### Computed mean nearest-neighbour distance, electron affinity and minimum direct gap for a set of films that contain selenium

Calculations with PBEsol+D3(BJ) in SIESTA gave the mean nearest-neighbour distance, electron affinity and minimum direct gap of the 6 films that contain selenium shown below.

```
crystal           crystal structure                    film  mean nearest-neighbour distance (Å)  electron affinity (eV)  minimum direct gap (eV)
Cd2TeSe(100)                 Pmn2_1                   8.9 Å                               2.6532                    3.90                      1.8
ZnSe(110)               zinc blende                   8.0 Å                               2.4181                    3.73                      2.1
ZnCdSe2(11-20)                  R3m                   6.2 Å                               2.4714                    3.72                      1.9
Li2Se(111)             antifluorite                  10.3 Å                               2.5203                    0.92                      3.5
Zn3SeS2(100)                   Imm2                   9.6 Å                               2.3136                    3.56                      2.5
La3Ga3Se2O7(100)                  –  8 Å, Se at the surface                               2.1086                    4.87                      0.9
```

- No crystal in the table exceeds the minimum direct gap of Li2Se(111), which is 3.5 eV. None falls below that of La3Ga3Se2O7(100), which is 0.9 eV.
- The electron affinity and the minimum direct gap broadly move in opposite directions across the table.
- The trend does not hold for ZnSe(110) against ZnCdSe2(11-20). Although ZnSe(110) has a larger electron affinity, 3.73 eV compared with 3.72 eV, its minimum direct gap of 2.1 eV is larger than the 1.9 eV of ZnCdSe2(11-20).